This table lists the maximum zone-centre phonon frequency without LO shift and density of states near the Fermi level of 8 crystals of space group P4/mmm, which I calculated with PBE in GPAW.

| crystal | max. phonon at Γ, no LO shift (cm⁻¹) | DOS within 0.2 eV of the Fermi level (states/eV per atom) |
|---|---|---|
| NiRuGe2 | 245.6 | 0.6 |
| Zn2GaNi3 | 235.8 | 0.5 |
| Zn2NiHg | 199.3 | 0.4 |
| MgIn | 190.6 | 0.4 |
| NaAs | 206.8 | 0.4 |
| NaPb | 154.0 | 0.5 |
| AlCo2Mo | 344.5 | 0.5 |
| ScV4N5 | 753.2 | 0.6 |

- In this table ScV4N5 reaches the highest maximum zone-centre phonon frequency without LO shift, 753.2 cm⁻¹, while NaPb has the lowest maximum zone-centre phonon frequency without LO shift, 154.0 cm⁻¹.
- As a rule, the maximum zone-centre phonon frequency without LO shift is higher where the density of states near the Fermi level is higher, though not in every case.
- This does not hold for NaPb and NaAs: NaPb has the higher density of states near the Fermi level of the two, 0.5 states/eV per atom against 0.4 states/eV per atom, and still the lower maximum zone-centre phonon frequency without LO shift, 154.0 cm⁻¹ against 206.8 cm⁻¹.